I ran PBEsol calculations in the unnamed plane-wave code for 13 crystals of space group P6_3/mmc that contain nitrogen and collected their maximum zone-centre phonon frequency without LO shift, elastic constant C11 and c-axis phonon-limited resistivity at 300 K in the table below.

\begin{tabular}{lrrr}
\hline
crystal & max. phonon at Γ, no LO shift (cm⁻¹) & C11 (GPa) & c-axis phonon-limited resistivity at 300 K (μΩ cm) \\
\hline
ScTi2N & 566.14 & 249.26 & 69.2 \\
V2InN & 629.34 & 282.73 & 59.1 \\
Hf2InN & 541.58 & 286.58 & 25.2 \\
Ti2SiN & 604.60 & 313.81 & 41.1 \\
Hf2AlN & 548.27 & 314.04 & 21.4 \\
Nb2AlN & 624.32 & 331.06 & 36.5 \\
Zr2RuN & 506.62 & 339.16 & 55.2 \\
Ti3InN2 & 576.55 & 348.23 & 64.4 \\
Ti3AlN2 & 586.72 & 363.32 & 60.3 \\
Ti3GaN2 & 588.35 & 364.50 & 67.6 \\
HfNbN2 & 579.36 & 495.36 & 31.9 \\
ZrHfN2 & 588.45 & 524.19 & 13.7 \\
TiMoN2 & 625.19 & 570.01 & 138.8 \\
\hline
\end{tabular}

I see no clear relation between elastic constant C11 and maximum zone-centre phonon frequency without LO shift in this table.